# Crystals that contain gallium: density and longitudinal speed of sound

For 11 crystals that contain gallium, the density and longitudinal speed of sound were calculated with PBEsol, using VASP. The results are given in the following table.

```
crystal            density (g/cm³)  longitudinal speed of sound (km/s)
Al2GaP3 (P3m1)               2.946                                7.14
Al2GaAs2P (Cm)               3.834                                5.90
Ga3InS4 (Pm)                 4.527                                3.81
GaIn2P3 (Imm2)               4.619                                5.14
ScGaCu2O4 (P-3m1)            5.383                                6.40
GaInAs2 (R3m)                5.451                                4.35
AlGaCu2O4 (R-3m)             5.726                                6.85
AlGa2Cu3O6 (C2/m)            5.912                                6.67
Ga2BiP (I-42d)               6.283                                4.08
GaInO3 (R3c)                 6.982                                6.28
AlGaCo2 (Heusler)            7.856                                6.46
```

Among these crystals the density is highest for AlGaCo2 (7.856 g/cm³) and lowest for Al2GaP3 (2.946 g/cm³). Within this set, the longitudinal speed of sound gives no clear indication of the density. Of the crystals listed, 4 contain phosphorus. Their mean density is 4.421 g/cm³, while that of the others is 5.977 g/cm³.